## Table of Young's modulus, lattice parameter a and Poisson's ratio: crystals of space group Pmm2 that contain phosphorus

We ran PBEsol calculations in VASP for 11 crystals of space group Pmm2 that contain phosphorus, and the table shows the resulting Young's modulus, lattice parameter a and Poisson's ratio.

```
crystal,Young's modulus (GPa),a (Å),Poisson's ratio
In4SbAsP2,68.85,4.30,0.296
Al4SbAsP2,99.10,4.03,0.274
Ga4SbAsP2,108.02,4.00,0.244
Al6Sb3AsP2,88.78,4.14,0.272
Al4As3P,104.24,3.98,0.271
B4SbAsP2,292.41,3.36,0.158
Ga3InSbAs2P,92.38,4.12,0.258
GaAuAsP,60.39,3.75,0.377
Al2SbP,90.95,4.11,0.272
In3BAs2P2,72.09,3.92,0.328
Al2In2SbAsP2,82.64,4.14,0.286
```

Of all entries, B4SbAsP2 has the lowest Poisson's ratio and GaAuAsP the highest, at 0.158 and 0.377 respectively. The Young's modulus mostly runs against the Poisson's ratio: when the Poisson's ratio is higher, the Young's modulus is usually lower. The trend does not hold for Al4SbAsP2 and Al6Sb3AsP2. Al4SbAsP2 has a higher Poisson's ratio than Al6Sb3AsP2 (0.274 and 0.272). Its Young's modulus of 99.10 GPa is still higher than the 88.78 GPa of Al6Sb3AsP2. Along B4SbAsP2 0.158, Al4SbAsP2 0.274, Ga4SbAsP2 0.244, In4SbAsP2 0.296, where one element descends its group, the Poisson's ratio changes direction rather than moving steadily.